The table lists the maximum zone-centre phonon frequency without LO shift and formation energy of 11 crystals of space group C2/m, calculated with PET-OMat-S in UPET. The mean atomic mass is not calculated but follows from the formula.

```
crystal	max. phonon at Γ, no LO shift (cm⁻¹)	mean atomic mass (u)	formation energy (eV/atom)
AgHgPd2	183	130.32	-0.079
Ta2W2Mo3	229	145.35	-0.094
Ni2AgAu	235	105.56	0.205
Pb2BiPS6	309	84.67	-0.135
ZrPt2SnS8	324	71.38	-0.614
Al5Cu4Au	377	58.61	-0.250
LiPSe2	382	48.96	-0.502
TaNb2P3	399	76.61	-0.581
ZrHfV4N6	640	46.46	-1.240
Sc3AlN4	657	27.23	-1.719
TaNbV2C4	673	52.97	-0.488
```

The mean atomic mass mostly falls as the maximum zone-centre phonon frequency without LO shift rises, being lower in crystals whose maximum zone-centre phonon frequency without LO shift is higher. Against this, TaNb2P3 has a higher maximum zone-centre phonon frequency without LO shift than Al5Cu4Au (399 cm⁻¹ against 377 cm⁻¹) but a higher mean atomic mass (76.61 u against 58.61 u). Another exception concerns TaNbV2C4, whose maximum zone-centre phonon frequency without LO shift of 673 cm⁻¹ is higher than the 640 cm⁻¹ of ZrHfV4N6, but whose mean atomic mass of 52.97 u is higher than the 46.46 u of ZrHfV4N6. Of these crystals, TaNbV2C4 has the highest maximum zone-centre phonon frequency without LO shift, at 673 cm⁻¹, and AgHgPd2 the lowest maximum zone-centre phonon frequency without LO shift, at 183 cm⁻¹.